**Computed surface energy and density of states near the Fermi level for films that contain carbon**

The table below gives calculated values of the surface energy and density of states near the Fermi level for 15 films that contain carbon. All calculations used PBEsol as implemented in VASP.

```
crystal,crystal structure,film,surface energy (J/m²),DOS within 0.2 eV of the Fermi level (states/eV per atom)
MoCS(010),Cmc2_1,10.1 Å,-0.089,0.31
SnC(11-20),P3m1,7.1 Å,0.954,0.15
Si3Ge2C(100),I-4m2,5.4 Å,1.109,0.42
Si3GeSnC3(11-20),P3m1,6.7 Å,1.216,0.27
LaNi2B2C(100),I4/mmm,7.5 Å,1.912,0.36
YB2C2(101),P4/mbm,8.8 Å,2.122,0.22
NbVC2(11-20),P-6m2,5.9 Å,2.649,0.56
Zr3C2N(10-10),P-31m,4.9 Å,2.947,0.55
Ti2CN(10-10),R-3m,3.5 Å,2.991,0.38
TiWC2(11-20),R-3m,9.1 Å,3.290,0.37
NbVC(010),P2_1/m,7.5 Å,3.297,0.80
NbC(110),rock salt,9.4 Å,3.333,0.42
Hf3CN2(10-10),P6_322,14.2 Å,3.362,0.42
Nb3CN2(010),Amm2,18.3 Å,3.392,0.44
WMo3C4(100),Imm2,5.8 Å,3.828,0.56
```

Among the crystals listed, the highest density of states near the Fermi level is found for NbVC(010), at 0.80 states/eV per atom, while SnC(11-20) has the lowest, at 0.15 states/eV per atom. With few exceptions, the density of states near the Fermi level is higher where the surface energy is higher. Exceptions do occur. NbC(110) has a higher surface energy than NbVC2(11-20) (3.333 J/m² against 2.649 J/m²), yet its density of states near the Fermi level is lower (0.42 states/eV per atom against 0.56 states/eV per atom).